With r2SCAN in VASP, the density, band gap and mean nearest-neighbour distance were calculated for 7 crystals that contain selenium. The results are listed in the table.

\begin{tabular}{lrrrr}
\hline
crystal & structure & density (g/cm³) & band gap (eV) & mean nearest-neighbour distance (Å) \\
\hline
RuSe2 & Pa-3 & 8.1 & 0.493 & 2.48 \\
Ag2Se & antifluorite & 7.5 & 0.000 & 2.77 \\
Cu3AgSe2 & R-3m & 7.5 & 0.000 & 2.55 \\
FeSe2 & Pnnm & 7.2 & 0.759 & 2.36 \\
In2Sb2Te3Se3 & Imm2 & 6.4 & 0.000 & 2.91 \\
AlInCu2Se4 & P-3m1 & 5.0 & 1.025 & 2.35 \\
MgSe2 & R-3m & 4.1 & 0.239 & 2.49 \\
\hline
\end{tabular}

When the crystals are compared, a larger mean nearest-neighbour distance is usually matched by a smaller band gap.